### Band gap and mean nearest-neighbour distance, computed for crystals of space group Imm2 that contain silicon

Quantum ESPRESSO calculations with PBEsol supplied the band gap and mean nearest-neighbour distance of the 6 crystals of space group Imm2 that contain silicon tabulated below.

```
crystal	band gap (eV)	mean nearest-neighbour distance (Å)
NiPtRuSi6	0.000	2.366
CoNiPtSi6	0.000	2.325
BaSi6N8	3.184	1.789
CaSi6N8	3.111	1.763
SrSi6N8	3.123	1.780
NaLiSi2	0.000	2.513
```

- With each step down the group, the band gap increases: CaSi6N8 3.111 eV, SrSi6N8 3.123 eV, BaSi6N8 3.184 eV.
- In most cases, a crystal whose band gap is larger has a smaller mean nearest-neighbour distance.
- Compared with CaSi6N8, BaSi6N8 has a larger band gap, 3.184 eV against 3.111 eV. Even so, its mean nearest-neighbour distance of 1.789 Å is larger than that of CaSi6N8, 1.763 Å.